This table gives calculated values of the gap between filled and empty levels and defect formation energy for 12 point defects in crystals that contain tin. All values come from PBEsol calculations run in ABINIT.

| crystal | crystal structure | defect | gap between filled and empty levels (eV) | defect formation energy (eV) |
|---|---|---|---|---|
| Mg2SiSnN4 | I-4 | Si-on-Sn antisite, cell of 32 atoms | 2.239 | −2.912 |
| TiSnPb2O6 | R3m | Ti-on-Pb antisite (site 2 of 2), cell of 30 atoms | 0.130 | −0.567 |
| Si5GeSn2 | Pmm2 | Ge-on-Si antisite (next to 1 Ge, 2 Si and 1 Sn), cell of 32 atoms | 0.000 | −0.061 |
| SnS2 | Fd-3m | Sn-on-S antisite, cell of 24 atoms | 0.000 | 0.660 |
| Si14GeSn | P-42m | Cu interstitial, cell of 33 atoms | 0.000 | 1.212 |
| SnO2 | P4_2/mnm | O vacancy, cell of 23 atoms | 1.048 | 1.485 |
| Sn3N4 | P31c | N vacancy (site 1 of 4), cell of 27 atoms | 0.000 | 1.595 |
| Zr2Sn2Se3S5 | Cm | Se-on-Sn antisite (next to 5 S and 1 Se), cell of 24 atoms | 0.000 | 1.700 |
| SiGe3Sn2N8 | Cm | N vacancy (site 5 of 6), cell of 27 atoms | 0.000 | 1.952 |
| Si7Sn | I-42m | Si vacancy (site 2 of 3), cell of 31 atoms | 0.000 | 2.591 |
| SiGe2SnO8 | Immm | O vacancy (next to 2 Ge and 1 Sn), cell of 35 atoms | 1.938 | 3.710 |
| SnSiO4 | Cmmm | O vacancy (3-fold site), cell of 23 atoms | 2.293 | 3.743 |

Of all crystals in the table, the O vacancy in SnSiO4 has the highest defect formation energy (3.743 eV), and the Si-on-Sn antisite in Mg2SiSnN4 has the lowest defect formation energy (−2.912 eV). In this table, the gap between filled and empty levels and the defect formation energy show no clear relation. All defects here carry no charge. Their energies refer to atoms exchanged with the pure elements.